**Calculated density and volume per atom of crystals that contain magnesium**

Listed below are 16 crystals that contain magnesium together with their density and volume per atom. These values were obtained from calculations with PET-MAD-S 1.6 performed in UPET. Unlike the other columns, the mean atomic mass was derived from the formula of each crystal rather than calculated.

| crystal | structure | mean atomic mass (u) | density (g/cm³) | volume per atom (Å³) |
|---|---|---|---|---|
| MgHg3Pb2S6 | P4/mmm | 103 | 7.5 | 22.74 |
| Mg3Ir | P6_3/mmc | 66 | 6.0 | 18.36 |
| Mg5Zn5AgAu | Pm | 63 | 5.8 | 17.90 |
| MgCd4Se5 | I-4m2 | 87 | 5.1 | 28.30 |
| MgCd2Te3 | Imm2 | 105 | 5.0 | 34.64 |
| SrMg2Pb | P4/mmm | 86 | 4.7 | 30.27 |
| MgZnSnSe4 | Aem2 | 75 | 4.6 | 27.20 |
| Mg3Te2S | Immm | 60 | 4.3 | 23.38 |
| Mg2GaAuS4 | I-42m | 55 | 4.2 | 21.92 |
| MgTiB4 | Immm | 19 | 3.6 | 8.96 |
| Mg2Cu | P6_222 | 37 | 3.5 | 17.74 |
| MgSe | zinc blende | 52 | 3.2 | 26.40 |
| MgSiN2 | R3m | 20 | 3.1 | 10.79 |
| KMgAs | P4/nmm | 46 | 2.9 | 26.75 |
| Mg6AlSn | P-6m2 | 36 | 2.8 | 21.38 |
| CaMgH4 | P4/mmm | 11 | 1.8 | 10.68 |

Of the crystals in the table, MgCd2Te3 had the largest volume per atom, at 34.64 Å³, and MgTiB4 the smallest, at 8.96 Å³. A tendency was apparent for the volume per atom to be larger in crystals whose mean atomic mass was higher. This did not hold for Mg3Ir and KMgAs. The mean atomic mass of Mg3Ir, 66 u, exceeded that of KMgAs, 46 u, but the volume per atom of Mg3Ir was smaller, at 18.36 Å³ against 26.75 Å³. Another exception involved MgHg3Pb2S6 and MgZnSnSe4. Although MgHg3Pb2S6 had the higher mean atomic mass, at 103 u against 75 u for MgZnSnSe4, its volume per atom of 22.74 Å³ was smaller than the 27.20 Å³ found for MgZnSnSe4. For the rest of the table the mean volume per atom was 20.42 Å³, whereas for the 3 crystals that contain selenium it was 27.30 Å³.